What follows is a table of defect formation energy and maximum shift of a host atom for 6 bismuth interstitials, computed with PET-OMat-S in UPET.

| crystal | crystal structure | defect | defect formation energy (eV) | max. shift of a host atom (Å) |
|---|---|---|---|---|
| Bi2SO2 | P-3m1 | Bi interstitial, cell of 31 atoms | 4.1 | 2.5 |
| PtBi2 | Pa-3 | Bi interstitial, cell of 25 atoms | 1.9 | 1.8 |
| Bi2SeO2 | I4/mmm | Bi interstitial, cell of 26 atoms | 5.3 | 1.1 |
| Sr4Bi3 | I-43d | Bi interstitial, cell of 29 atoms | 2.7 | 0.4 |
| YNiBi | half-Heusler | Bi interstitial, cell of 25 atoms | 4.5 | 0.2 |
| LaPtBi | half-Heusler | Bi interstitial, cell of 25 atoms | 2.7 | 0.2 |

The Bi interstitial in Bi2SeO2 has the highest defect formation energy in the table, at 5.3 eV. The lowest defect formation energy belongs to the Bi interstitial in PtBi2, at 1.9 eV. In this table the defect formation energy and the maximum shift of a host atom show no clear relation to each other.